The following entries cover 9 crystals that contain titanium. Their band gaps are calculated values, obtained with SCAN in VASP. Before these calculations, the structures were relaxed with r2SCAN. The mean atomic mass requires no calculation beyond the formula itself.

```
crystal	structure	band gap (eV)	mean atomic mass (u)
TiO2	I4_1/amd	2.47	27
SrTiAl2O6	P4/mmm	0.56	29
BaCaTi2O6	Amm2	2.46	37
KLaTi2O6	P4/mmm	2.28	37
Ti5NbC2N2	C2	0.00	38
Ti2Ni2SiGe	P2_1/m	0.00	52
HfTiCN	P3m1	0.00	63
Ti3Co3Si2Pb	P-62m	0.00	65
Hf3TiSe8	P1	0.50	101
```

The band gap and the mean atomic mass broadly move in opposite directions: where the former is larger, the latter is usually lower. Compared with Ti5NbC2N2, Hf3TiSe8 has the larger band gap (0.50 eV against 0.00 eV) and yet the higher mean atomic mass (101 u against 38 u).